Below are the Poisson's ratio and formation energy of 16 crystals of three elements. They come from rev-vdW-DF2 calculations in CP2K.

```
crystal,Poisson's ratio,formation energy (eV/atom)
LiPd2Sn (Heusler),0.42,-0.534
Hg5Te4Se (I4/mmm),0.33,-0.116
ReSeS (R3m),0.31,-0.255
TaW2Mo (F-43m),0.30,-0.111
Ba2Bi2Se5 (P-3m1),0.26,-1.113
Pt3Te4Se2 (R3),0.26,-0.383
Al2TeSe (R3m),0.25,-0.603
HfPtS4 (P2/m),0.25,-1.089
SrAl2Te4 (I422),0.25,-0.902
BiSbSe3 (R3m),0.24,-0.304
As2SeS2 (Cm),0.22,-0.198
Hf3Se5S (P31m),0.22,-1.484
Hf3SeS5 (P31m),0.22,-1.744
HfNbS4 (P2/m),0.21,-1.472
YSc2N3 (Immm),0.20,-2.072
Na4HF3 (Pm-3m),0.20,-2.148
```

The Poisson's ratio largely follows the formation energy. Crystals with a higher formation energy mostly show a higher Poisson's ratio. An exception is As2SeS2. Its formation energy of −0.198 eV/atom is higher than the −1.113 eV/atom of Ba2Bi2Se5. Its Poisson's ratio of 0.22 is lower than the 0.26 of Ba2Bi2Se5.